Results: density of states near the Fermi level and mean nearest-neighbour distance of crystals that contain nickel

In the table, 19 crystals that contain nickel are listed together with their density of states near the Fermi level and mean nearest-neighbour distance, obtained from AM05 calculations performed in VASP 6.6.1. Mean atomic masses were derived from the formulas and are not outputs of the calculations.

\begin{tabular}{lrrr}
\hline
crystal & mean atomic mass (u) & DOS within 0.2 eV of the Fermi level (states/eV per atom) & mean nearest-neighbour distance (Å) \\
\hline
CoNiSe2 (R-3m) & 68.89 & 0.896 & 2.2475 \\
NiGe (Pnma) & 65.66 & 0.297 & 2.3247 \\
NiPtSi2 (Pmn2\_1) & 77.49 & 0.270 & 2.3412 \\
TiNiSi2 (Pmn2\_1) & 40.68 & 0.348 & 2.3960 \\
NiGe (P6/mmm) & 65.66 & 0.619 & 2.4244 \\
ZrNiSi2 (Pmn2\_1) & 51.52 & 0.287 & 2.4403 \\
NiCu (P2/m) & 61.12 & 0.981 & 2.4582 \\
FeNi3 (Cu3Au type) & 57.98 & 0.758 & 2.4627 \\
MnNi3 (Cu3Au type) & 57.75 & 1.183 & 2.4748 \\
Al2Ni (P-62m) & 37.55 & 0.365 & 2.4848 \\
GaNi (CsCl type) & 64.21 & 0.424 & 2.4857 \\
MnNiSb (half-Heusler) & 78.46 & 0.247 & 2.5169 \\
KNi2Se2 (I4/mmm) & 62.89 & 1.110 & 2.5469 \\
TiAlNiRu (P4mm) & 58.65 & 0.367 & 2.5507 \\
FeNi2Sn3 (Cmmm) & 88.23 & 0.610 & 2.5566 \\
In2Ni3Au (P6/mmm) & 100.45 & 0.796 & 2.5758 \\
In2Ni3Ag (P6/mmm) & 85.60 & 0.780 & 2.5838 \\
In2Ni3Sn (P6/mmm) & 87.40 & 0.553 & 2.5950 \\
MnAlNiSn (F-43m) & 64.83 & 0.752 & 2.6861 \\
\hline
\end{tabular}

No tendency linking the mean nearest-neighbour distance to the density of states near the Fermi level could be identified from these data. For the subset of 3 crystals that contain silicon, the average density of states near the Fermi level amounts to 0.302 states/eV per atom, whereas the other crystals average 0.671 states/eV per atom.

For MnNi3 and Al2Ni, the mean nearest-neighbour distances agree closely (2.4748 Å and 2.4848 Å), while the density of states near the Fermi level is 1.183 states/eV per atom for the first and 0.365 states/eV per atom for the second. The lowest density of states near the Fermi level was calculated for MnNiSb, 0.247 states/eV per atom, whereas MnNi3 reaches the highest density of states near the Fermi level in the set, 1.183 states/eV per atom.